Using GPAW 26.7.0 with GLLB-SC, the band gaps were calculated for 12 crystals that contain selenium. The table below shows what came out. The crystal structures used here were relaxed beforehand with a different method, PBE. The column with the mean atomic mass is different from the others, because it depends only on the formula and not on any calculation.

```
crystal                mean atomic mass (u)  band gap (eV)
Zn2Cd2HgSe3S2 (Cm)                       86           1.17
ZnCdSeS (I2_12_12_1)                     72           2.06
ZnBeSe2 (I-42d)                          58           3.82
Mg2SeS (Pmc2_1)                          40           5.46
SnSe2 (Fd-3m)                            92           0.99
LiInTeSe (I2_12_12_1)                    82           2.58
Si2Se3S (C2)                             54           4.25
Zn2SeS (Pmc2_1)                          60           2.72
CaSeO3 (Pnma)                            33           6.66
SiSeS (I2_12_12_1)                       46           4.36
ZnCd2Se2S (Cm)                           80           1.72
ZnCd2TeSeS (Pmm2)                        88           1.12
```

Among these crystals, the band gap is largest for CaSeO3, where it reaches 6.66 eV. It is smallest for SnSe2, at 0.99 eV. Comparing any two crystals in the table, the one with the higher mean atomic mass will usually have the smaller band gap. This is a general pattern rather than a rule without exceptions. One exception is given by LiInTeSe and ZnCdSeS, with values of mean atomic mass of 82 u and 72 u and values of band gap of 2.58 eV and 2.06 eV. Here the crystal with the higher mean atomic mass, LiInTeSe, has the larger band gap. We can split the table into two groups. The 4 crystals that contain cadmium have an average band gap of 1.52 eV, and the other crystals average 3.85 eV.